The 9 crystals that contain sulfur in this table are compared by density, band gap and volume per atom. The calculations used r2SCAN and were run in VASP. The mean atomic mass is obtained from the formula alone and is not an outcome of the calculations.

```json
[
  {"crystal": "Mg5Zn2S7 (Immm)", "density (g/cm³)": 3.30, "band gap (eV)": 1.350, "volume per atom (Å³)": 17.15, "mean atomic mass (u)": 34.1},
  {"crystal": "Mg2AlAgS4 (I-42m)", "density (g/cm³)": 2.96, "band gap (eV)": 2.948, "volume per atom (Å³)": 21.88, "mean atomic mass (u)": 39.0},
  {"crystal": "AlAgS2 (R-3m)", "density (g/cm³)": 4.22, "band gap (eV)": 2.140, "volume per atom (Å³)": 19.58, "mean atomic mass (u)": 49.7},
  {"crystal": "Rb2TiCu2S4 (P4_2/mcm)", "density (g/cm³)": 3.79, "band gap (eV)": 1.855, "volume per atom (Å³)": 23.09, "mean atomic mass (u)": 52.7},
  {"crystal": "Cu2AgAsS4 (I-4)", "density (g/cm³)": 4.66, "band gap (eV)": 0.167, "volume per atom (Å³)": 19.51, "mean atomic mass (u)": 54.8},
  {"crystal": "YAgS2 (R-3m)", "density (g/cm³)": 5.06, "band gap (eV)": 2.368, "volume per atom (Å³)": 21.41, "mean atomic mass (u)": 65.2},
  {"crystal": "In2Ag2TeS3 (C2)", "density (g/cm³)": 5.21, "band gap (eV)": 0.728, "volume per atom (Å³)": 26.67, "mean atomic mass (u)": 83.6},
  {"crystal": "CsYHgS3 (Cmcm)", "density (g/cm³)": 4.95, "band gap (eV)": 2.440, "volume per atom (Å³)": 28.99, "mean atomic mass (u)": 86.4},
  {"crystal": "Sn3Pb3Te5S (Pmmm)", "density (g/cm³)": 7.04, "band gap (eV)": 0.000, "volume per atom (Å³)": 32.40, "mean atomic mass (u)": 137.3}
]
```

- Crystals with a larger volume per atom tend to have a higher mean atomic mass.
- Compare Mg2AlAgS4 (volume per atom 21.88 Å³, mean atomic mass 39.0 u) with Cu2AgAsS4 (volume per atom 19.51 Å³, mean atomic mass 54.8 u). The volume per atom is larger for Mg2AlAgS4, but the mean atomic mass is lower, contrary to the tendency.
- Sn3Pb3Te5S has the largest volume per atom in the table (32.40 Å³). The smallest volume per atom is found for Mg5Zn2S7 (17.15 Å³).